# Maximum zone-centre phonon frequency without LO shift, minimum optical phonon frequency and mean nearest-neighbour distance of crystals that contain lanthanum

For 12 crystals that contain lanthanum, the maximum zone-centre phonon frequency without LO shift, minimum optical phonon frequency and mean nearest-neighbour distance were calculated at the SevenNet-l3i5 level using SevenNet. The results are collected in the following table. Note on the columns: the mean atomic mass is obtained from the formula, not from the calculations.

```
crystal    structure  max. phonon at Γ, no LO shift (cm⁻¹)  min. optical phonon at Γ (cm⁻¹)  mean atomic mass (u)  mean nearest-neighbour distance (Å)
LaB6           Pm-3m                                1254.2                              127                  29.1                                1.858
LaTiAl2O6      P-3m1                                 688.1                               94                  33.7                                1.934
LaSiGe         I-4m2                                 334.4                               56                  79.9                                2.704
CsLaIrO4        I4mm                                 553.6                               41                  75.4                                2.192
CsLaBi2O7     P4/mmm                                 635.2                               33                  72.9                                2.264
LaMoSb3         Pbcm                                 200.3                               28                 120.0                                2.949
KLaTiO4         I4mm                                 603.7                              −55                  41.4                                2.126
NaLaRu2O6     P4/mmm                                 637.4                              −75                  46.0                                2.124
LaYAl2O6         R32                                 720.5                              −86                  37.8                                2.005
LaAl2BiO6      I-42m                                 716.8                             −123                  49.8                                2.035
NaLaSi2O6     P4/mmm                                 893.5                             −162                  31.4                                1.954
La2TiBiO6     P4/mmm                                 718.5                             −281                  63.1                                2.202
```

- The mean nearest-neighbour distance ranges from 1.858 Å for LaB6 to 2.949 Å for LaMoSb3.
- As a rule, though not without exception, a crystal with a higher mean atomic mass also has a larger mean nearest-neighbour distance.
- The trend does not hold for every pair. LaAl2BiO6 has the higher mean atomic mass (49.8 u against 41.4 u), yet its mean nearest-neighbour distance is smaller than that of KLaTiO4 (2.035 Å against 2.126 Å).

In the table, a negative phonon frequency denotes an imaginary frequency. Its presence shows that the structure is not stable in this form. Whether every crystal in the list can be made is not decided by such calculations. Some of them are purely hypothetical.